The table lists the density and shear modulus of 9 crystals that contain silicon, calculated with PBEsol in the unnamed code.

\begin{tabular}{lrrr}
\hline
crystal & structure & density (g/cm³) & shear modulus (GPa) \\
\hline
Mg3ZnSi2 & Pn-3m & 2.70 & 38.07 \\
Nb6SiC2O3 & C2 & 7.62 & 145.77 \\
Si3GeSn4O16 & Immm & 6.06 & 121.79 \\
Si2Ge & Cm & 3.42 & 58.38 \\
ZrHf3Si8 & Cm & 7.37 & 101.47 \\
LiCoIrSi & P3m1 & 10.80 & 124.00 \\
SiGe4SnN8 & C2/m & 6.38 & 160.30 \\
Si3Ge2Sn & Cm & 4.20 & 47.86 \\
Si3SnC2 & Cm & 4.19 & 75.46 \\
\hline
\end{tabular}

The shear modulus and the density tend to rise together: where the shear modulus is higher, the density is usually higher. SiGe4SnN8 goes against this tendency. Its shear modulus is higher than that of LiCoIrSi (160.30 GPa against 124.00 GPa), yet its density is lower (6.38 g/cm³ against 10.80 g/cm³). The highest shear modulus in the table belongs to SiGe4SnN8 (160.30 GPa), the lowest to Mg3ZnSi2 (38.07 GPa). Si3GeSn4O16 and LiCoIrSi are almost equal in shear modulus, 121.79 GPa and 124.00 GPa, while the density is 6.06 g/cm³ for Si3GeSn4O16 and 10.80 g/cm³ for LiCoIrSi.